# Volume per atom, density and formation energy of crystals of space group C222

Listed below are the volume per atom, density and formation energy of 6 crystals of space group C222, as calculated with MACE-MPA-0 in MACE 0.3.16.

```
crystal        volume per atom (Å³)  density (g/cm³)  formation energy (eV/atom)
HfSi3O8                        10.1              5.4                       -2.87
Al8NiCuIr2                     15.2              6.6                       -0.53
Ti2WMoSi8                      13.7              6.1                       -0.49
Ga3AsP2                        21.8              4.4                       -0.40
Cs3Zr3CuAu2N6                  21.7              6.2                       -0.34
SiSn                           21.8              5.6                        0.30
```

On the whole, a higher formation energy tends to come with a larger volume per atom. Ti2WMoSi8 and Al8NiCuIr2 go against this tendency. With a formation energy of -0.49 eV/atom, Ti2WMoSi8 is above Al8NiCuIr2 (-0.53 eV/atom), while the volume per atom of Ti2WMoSi8, 13.7 Å³, is smaller than that of Al8NiCuIr2, 15.2 Å³. SiSn has the highest formation energy of all entries (0.30 eV/atom), while HfSi3O8 has the lowest (-2.87 eV/atom).